Below are 8 crystals of space group I2_12_12_1 that contain germanium with their band gap, lattice parameter a and formation energy. The values come from PBEsol calculations in VASP. The mean atomic mass needs no calculation beyond the formula itself.

| crystal | band gap (eV) | a (Å) | mean atomic mass (u) | formation energy (eV/atom) |
|---|---|---|---|---|
| BeGeAsP | 0.588 | 5.2624 | 47 | −0.2093 |
| SiGePbC | 0.000 | 5.1550 | 80 | 0.5815 |
| MgGeAsP | 1.157 | 5.8141 | 51 | −0.2586 |
| ZnGeAsP | 0.768 | 5.5143 | 61 | −0.1594 |
| Si2GeC | 0.673 | 4.9807 | 35 | 0.2215 |
| ZrSiGeN4 | 2.608 | 5.9733 | 35 | −0.9380 |
| GeSn2C | 0.000 | 5.5525 | 81 | 0.5437 |
| Sr2Au3PdGe4 | 0.000 | 6.3168 | 116 | −0.5772 |

The largest lattice parameter a belongs to Sr2Au3PdGe4 (6.3168 Å) and the smallest to Si2GeC (4.9807 Å). The lattice parameter a tends to fall as the formation energy rises. GeSn2C and BeGeAsP go against this: GeSn2C has the higher formation energy (0.5437 eV/atom against −0.2093 eV/atom), yet its lattice parameter a is larger (5.5525 Å against 5.2624 Å). Splitting the table, the 3 crystals that contain carbon average 5.2294 Å in lattice parameter a, while the others average 5.7762 Å.